Here we look at 15 crystals that contain germanium. Their estimated Vickers hardness and Debye temperature were calculated with PBE, using CP2K 2026.2, and are given in the table.

| crystal | structure | estimated Vickers hardness (GPa) | elastic Debye temperature (K) |
|---|---|---|---|
| Si6GeSn5 | P31m | 5.76 | 328 |
| SiGe7 | P-43m | 7.12 | 362 |
| Ge7C | P-43m | 7.27 | 365 |
| Si3Ge4Sn | P-43m | 7.22 | 381 |
| Ge3C | P6_3mc | 7.64 | 389 |
| SiGe3 | P-4m2 | 7.63 | 390 |
| Ge3C | R3m | 7.94 | 397 |
| SiGe2 | Pmn2_1 | 7.90 | 408 |
| Si6Ge5Sn | P31m | 7.86 | 422 |
| SiGe | P3m1 | 8.37 | 448 |
| Si5Ge3 | P-43m | 8.90 | 488 |
| Si3Ge | P-4m2 | 9.09 | 526 |
| Si4GeC | P3m1 | 10.29 | 594 |
| Ge3N4 | Fd-3m | 23.54 | 752 |
| GeC7 | P-43m | 47.61 | 1412 |

The highest Debye temperature we found belongs to GeC7, at 1412 K. The lowest belongs to Si6GeSn5, at 328 K. Crystals with a higher Debye temperature mostly also have a higher estimated Vickers hardness. Si6Ge5Sn and Ge3C (R3m) depart from this pattern. The Debye temperature is higher for Si6Ge5Sn (422 K) than for Ge3C (R3m) (397 K), yet the estimated Vickers hardness of Si6Ge5Sn, at 7.86 GPa, is lower than the 7.94 GPa found for Ge3C (R3m).